# Calculated maximum gap near the Fermi level and maximum atomic spin moment of point defects in crystals that contain molybdenum

For 10 point defects in crystals that contain molybdenum, the table reports the maximum gap near the Fermi level and maximum atomic spin moment as calculated with PBE in CP2K. The calculations use crystal structures relaxed beforehand with another method, PBEsol.

\begin{tabular}{lrrrr}
\hline
crystal & crystal structure & defect & max. gap near the Fermi level (eV) & max. spin moment of an atom (μB) \\
\hline
Sr2NiMoO6 & I4/m & Sr vacancy, cell of 39 atoms & 0.283 & 1.25 \\
AlCuMo2O8 & P2 & O vacancy (site 2 of 4), cell of 23 atoms & 0.411 & 0.00 \\
Zr2WMoO10 & Cm & 10\% N & 0.533 & 0.68 \\
W2MoS6 & – & Mo-on-S antisite (next to 2 Mo and 1 W), sheet, cell of 27 atoms & 0.562 & 2.17 \\
Rb2AgMoCl6 & Fm-3m & S-doped, cell of 30 atoms & 0.614 & 2.86 \\
W3MoO12 & P4 & O vacancy (site 5 of 6), cell of 31 atoms & 0.822 & 0.00 \\
WMoSe4 & – & Mo vacancy, sheet, cell of 35 atoms & 0.849 & 0.00 \\
MoSe2 & – & 7.14\% P, sheet & 1.298 & 0.44 \\
ScTlMo2O8 & P-3m1 & 4.17\% P & 1.706 & 0.71 \\
MoPO5 & P4/n & P-on-Mo antisite, cell of 28 atoms & 1.905 & 0.97 \\
\hline
\end{tabular}

The maximum gap near the Fermi level and the maximum atomic spin moment show no clear relation in this table.